Calculated maximum atomic spin moment and volume per atom for crystals that contain boron

I ran PBEsol calculations in the unnamed code on 11 crystals that contain boron, and the table below collects their maximum atomic spin moment and volume per atom.

```
crystal,structure,max. spin moment of an atom (μB),volume per atom (Å³)
Fe6Ge2B,P-62m,2.3,11.0
MnB2,P6/mmm,2.1,7.4
PrBC,I4mm,1.5,15.0
MnCrB2,I-4m2,1.5,8.1
FeCoB2,I-4m2,1.4,7.7
MnCo3B4,Pm,1.2,7.7
AlFe2B2,Cmmm,1.2,8.9
MnAl2B6,R-3m,0.9,7.9
CoPdB,Ima2,0.7,10.0
Co3BN3,P4/mmm,0.7,8.4
ThFeB4,Cmmm,0.3,10.2
```

The largest maximum atomic spin moment in the table belongs to Fe6Ge2B, at 2.3 μB, and the smallest to ThFeB4, at 0.3 μB. I find no clear link between the maximum atomic spin moment and the volume per atom for these crystals.